Using Quantum ESPRESSO 7.5 with LDA, I calculated the maximum atomic spin moments of 17 crystals of three elements, as listed below. The structures were not relaxed in these runs, as that had already been done with PBE. The mean atomic mass did not need a calculation and simply followed from the chemical formula.

```
crystal            max. spin moment of an atom (μB)  mean atomic mass (u)
IrMoO4 (Cmmm)                                   0.0                 58.69
TiCr3N (R-3m)                                   0.0                 43.57
Mn6AlSi (Pm-3)                                  0.3                 48.09
CoIrW6 (Pm-3)                                   0.6                169.27
Ba3Cr2O8 (R-3m)                                 0.7                 49.54
TiVO4 (C2/c)                                    0.8                 27.13
Mn3SnC (Pm-3m)                                  1.0                 59.11
NbV3O8 (Cmmm)                                   1.0                 31.14
CoIrMo6 (Pm-3)                                  1.1                103.36
TaVO4 (Cmmm)                                    1.4                 49.31
Ta3VO8 (P2/m)                                   1.6                 60.15
Cr2CN (P4/mmm)                                  1.7                 32.50
Cr3Fe3Ge2 (P-6m2)                               1.8                 58.60
LaCrSb3 (Pbcm)                                  2.3                111.24
MgCoO2 (P3m1)                                   2.4                 28.81
ZnCr2Se4 (spinel)                               2.8                 69.32
FeNi9Pt2 (P4/mmm)                               2.9                 81.19
```

In this table the mean atomic mass and the maximum atomic spin moment showed no clear relation. I split the table into the 3 crystals that contain iridium and the remainder. The mean maximum atomic spin moment was 0.6 μB for the first group and 1.5 μB for the second.